Below are Poisson's ratio, shear modulus and bulk modulus of 10 crystals of three elements. We calculated them with UPET 0.3.1 at the PET-OMat-S+D3(BJ) level. Mean atomic masses were not calculated. They were taken from the formulas.

| crystal | structure | Poisson's ratio | shear modulus (GPa) | mean atomic mass (u) | bulk modulus (GPa) |
|---|---|---|---|---|---|
| ScAl5N6 | C2/m | 0.212 | 189.80 | 21.99 | 266.1 |
| B2SbAs | P3m1 | 0.173 | 96.87 | 54.58 | 115.7 |
| Ba6GeO8 | Fm-3m | 0.275 | 40.28 | 68.31 | 76.0 |
| AlIn3S6 | R3 | 0.344 | 28.51 | 56.38 | 81.7 |
| Ga2TeS | P-6m2 | 0.202 | 20.14 | 74.78 | 27.1 |
| Sn3Se4S2 | C2/m | 0.268 | 18.56 | 81.79 | 33.8 |
| ZnHgSe2 | Cm | 0.349 | 17.94 | 105.98 | 53.4 |
| GaIn7S8 | Cm | 0.259 | 17.25 | 70.62 | 29.9 |
| Na2MgSe2 | Ibam | 0.329 | 10.88 | 45.65 | 28.1 |
| SiTeS | Ima2 | 0.243 | 8.77 | 62.58 | 14.2 |

ScAl5N6 has the highest bulk modulus here (266.1 GPa). SiTeS has the lowest (14.2 GPa). A higher bulk modulus mostly goes with a higher shear modulus here. Compare ZnHgSe2 (bulk modulus 53.4 GPa, shear modulus 17.94 GPa) with Ga2TeS (bulk modulus 27.1 GPa, shear modulus 20.14 GPa). Here the crystal with the higher bulk modulus has the lower shear modulus. 5 crystals in the table contain sulfur. Their mean bulk modulus is 37.3 GPa, compared with 107.9 GPa for the remaining ones.